The table lists the minimum direct gaps of 8 crystals of space group P-3m1, calculated with HSE06@PBE in GPAW. The geometries used here were relaxed with LDA beforehand. The mean atomic mass follows from the formula alone and was not calculated.

```
crystal    minimum direct gap (eV)  mean atomic mass (u)
Mg5ZnO6                       5.68                 23.57
Mg2ZnO3                       5.39                 27.00
Al2GaInO6                     4.71                 33.45
Mg2CdO3                       3.96                 34.84
Cs2ZrF6                       9.77                 52.34
Cs2HfF6                      10.04                 62.03
LaLu2YO6                      5.17                 67.38
BaCa2Bi2                      1.91                127.09
```

Across these crystals, mean atomic mass and minimum direct gap do not follow each other in any clear way. At 10.04 eV, the minimum direct gap of Cs2HfF6 is the largest in the table. At 1.91 eV, that of BaCa2Bi2 is the smallest.